## The band gap, density and lattice parameter b of crystals of space group Pm that contain nitrogen

Calculations with LDA in CP2K 2026.2 give the band gap, density and lattice parameter b of the 11 crystals of space group Pm that contain nitrogen collected in the table. Unlike the other columns, the mean atomic mass was not calculated but taken from the formula.

```
crystal,band gap (eV),mean atomic mass (u),density (g/cm³),b (Å)
Ge2SiN4,3.535,32.8,4.80,2.99
AlIn3AsN3,0.000,61.0,6.16,3.63
GaInSb2N4,0.000,60.5,6.26,3.38
Zr2CN,0.000,52.1,7.21,3.20
SiGe5N8,3.115,35.9,5.14,3.02
AlBN2,1.423,16.5,3.02,2.76
Ga3AlN4,2.506,36.5,5.53,3.15
GaAlN2,3.124,31.2,4.84,3.12
GaAl3N4,3.792,25.8,4.12,3.10
GaB2AsN4,0.000,27.8,5.35,2.74
AlGa2InPN3,0.000,44.3,5.28,3.40
```

The mean band gap is 0.000 eV for the 3 crystals that contain indium and 2.187 eV for the rest of the table. By and large, the band gap falls as the density rises in this table, so that a higher density usually means a smaller band gap. The tendency has exceptions. One is GaAlN2, which has a higher density than AlBN2 (4.84 g/cm³ against 3.02 g/cm³) but a band gap of 3.124 eV, larger than the 1.423 eV of AlBN2. Calculations with LDA generally underestimate band gaps compared with measurement.